**Table of films that contain gallium with their density of states near the Fermi level and work function**

The table lists the density of states near the Fermi level and work function of 13 films that contain gallium, calculated with LDA in SIESTA. Before these calculations, the crystal structures were relaxed with r2SCAN.

| crystal | crystal structure | film | DOS within 0.2 eV of the Fermi level (states/eV per atom) | work function (eV) |
|---|---|---|---|---|
| CaGaPt(010) | Pnma | 8.8 Å | 0.548 | 3.39 |
| Li2GaAu(110) | F-43m | 10.9 Å | 0.354 | 3.84 |
| YGa3(111) | Cu3Au type | 14.6 Å | 0.374 | 4.00 |
| ScZrGa2Ge2(010) | Amm2 | 9.7 Å | 0.464 | 4.07 |
| GaNiIrBi(100) | Pmn2_1 | 3.9 Å | 0.569 | 4.18 |
| Ga2InB2Sb5(11-20) | R3m | 6.1 Å | 0.159 | 4.20 |
| MgGaAu2(10-10) | P6_3/mmc | 11.4 Å | 0.344 | 4.25 |
| Ga2InAu2(0001) | P6_3/mmc | 19.3 Å | 0.388 | 4.29 |
| Li3Ga2(0001) | R-3m | 13.8 Å | 0.390 | 4.31 |
| TiGa3(111) | Cu3Au type | 9.1 Å | 0.375 | 4.37 |
| CaGa2(10-10) | P6_3/mmc | 15.3 Å | 0.495 | 4.51 |
| GaIn2Te3(100) | C2/m | 12.8 Å | 0.384 | 4.57 |
| GaNiPdAs(010) | Pmn2_1 | 16.9 Å | 0.466 | 5.03 |

The lowest density of states near the Fermi level belongs to Ga2InB2Sb5(11-20) (0.159 states/eV per atom), the highest density of states near the Fermi level to GaNiIrBi(100) (0.569 states/eV per atom). We find no clear pattern between the work function and the density of states near the Fermi level in these crystals.

Ga2InB2Sb5(11-20) and MgGaAu2(10-10) have nearly the same work function (4.20 eV and 4.25 eV) but clearly different densities of states near the Fermi level (0.159 states/eV per atom and 0.344 states/eV per atom). If we average over the 3 crystals that contain indium, we obtain a density of states near the Fermi level of 0.310 states/eV per atom. The remaining crystals give 0.438 states/eV per atom.